For this report I calculated the density of states near the Fermi level and work function of 8 films with (001) faces, using PBE+D3(BJ) in CP2K, and the results are gathered in the table below. The crystal structures had already been relaxed with PBE before these calculations were done.

| crystal | crystal structure | film | DOS within 0.2 eV of the Fermi level (states/eV per atom) | work function (eV) |
|---|---|---|---|---|
| La2BC3(001) | – | 13 Å, B at the surface | 0.42 | 5.737 |
| CuSe2(001) | Pnnm | 9.5 Å | 0.59 | 5.086 |
| La2SiC3(001) | – | 13 Å, Si at the surface | 0.36 | 5.057 |
| La2GeC3(001) | – | 13 Å, Ge at the surface | 0.34 | 4.913 |
| InAs(001) | rock salt | 8.6 Å | 0.64 | 4.705 |
| Cu(001) | fcc | 7.2 Å | 0.37 | 4.646 |
| MgAl2Cu(001) | Cmcm | 3.6 Å | 0.83 | 4.133 |
| LaC2(001) | – | 13 Å, C at the surface | 0.32 | 3.925 |

The density of states near the Fermi level is highest for MgAl2Cu(001), at 0.83 states/eV per atom, and lowest for LaC2(001), at 0.32 states/eV per atom. In this table there is no clear relationship between the work function and the density of states near the Fermi level.

For the 4 crystals that contain lanthanum, the average density of states near the Fermi level comes to 0.36 states/eV per atom, against 0.61 states/eV per atom for the remaining crystals. With nearly equal work function, 5.086 eV for CuSe2(001) and 5.057 eV for La2SiC3(001), the two crystals still have a clearly different density of states near the Fermi level, 0.59 states/eV per atom and 0.36 states/eV per atom.